### Calculated distance to the site's neighbours and change in volume per atom of point defects in crystals that contain selenium

We calculated the distance to the site's neighbours and change in volume per atom for 9 point defects in crystals that contain selenium with SevenNet-0 in SevenNet 0.13.0, and the results are listed below.

```
crystal      crystal structure                      defect  mean distance to neighbours (Å)  change in volume (%)
Cr2Se3                     R-3                      25% Co                            2.473                −6.892
AlCuSe2                  I-42d                      25% Ag                            2.619                 3.462
Mg3Se2S                  P-3m1                    16.7% Al                            2.624                −1.151
Mg3Zn3TeSe5               P31m                      20% Sb                            2.666                 4.494
Sc2MnSe4              I4_1/amd  Sb-doped, cell of 28 atoms                            2.722                 2.753
InAgSe2                   P3m1  Cl-doped, cell of 36 atoms                            2.815                 0.662
NaCrSe2                   R-3m  Mg-doped, cell of 28 atoms                            2.837                −1.814
Pb4Te2SeS                 Fmmm                      25% Cl                            3.280                 1.179
Bi2SeO2                 I4/mmm   I-doped, cell of 25 atoms                            3.612                 1.420
```

Of all the crystals in the table, I-doped Bi2SeO2 has the largest distance to the site's neighbours, 3.612 Å, and Cr2Se3 with 25% Co has the smallest, 2.473 Å. For this set of crystals, there is no clear link between the change in volume per atom and the distance to the site's neighbours.